# Net spin moments per atom for a set of crystals that contain selenium

The table below gives net spin moments per atom for 6 crystals that contain selenium, calculated with revTPSS using VASP. Before these calculations, all structures had been relaxed with PBE. The mean atomic mass is included for reference. It follows from the formula and involves no calculation of the crystal.

```
crystal      structure  net moment per atom (μB)  mean atomic mass (u)
CrSe          wurtzite                     2.000                 65.48
FeSe         NiAs type                     1.230                 67.41
YMnSe3        P6_3/mmc                     0.799                 76.15
VWSe4             Cmmm                     0.171                 91.78
MnCd5Te4Se2         Cm                     0.417                107.11
MnHg5Te4Se2         Cm                     0.415                143.85
```

Of the crystals listed, CrSe has the largest net spin moment per atom (2.000 μB) and VWSe4 the smallest (0.171 μB). The net spin moment per atom and the mean atomic mass mostly move in opposite directions: a larger net spin moment per atom usually comes with a lower mean atomic mass. MnCd5Te4Se2 and VWSe4 go against this tendency. MnCd5Te4Se2 has the larger net spin moment per atom of the two (0.417 μB against 0.171 μB), yet its mean atomic mass (107.11 u) is higher than that of VWSe4 (91.78 u). The net spin moment per atom is almost the same for MnCd5Te4Se2 (0.417 μB) and MnHg5Te4Se2 (0.415 μB), yet the mean atomic mass differs clearly, 107.11 u against 143.85 u.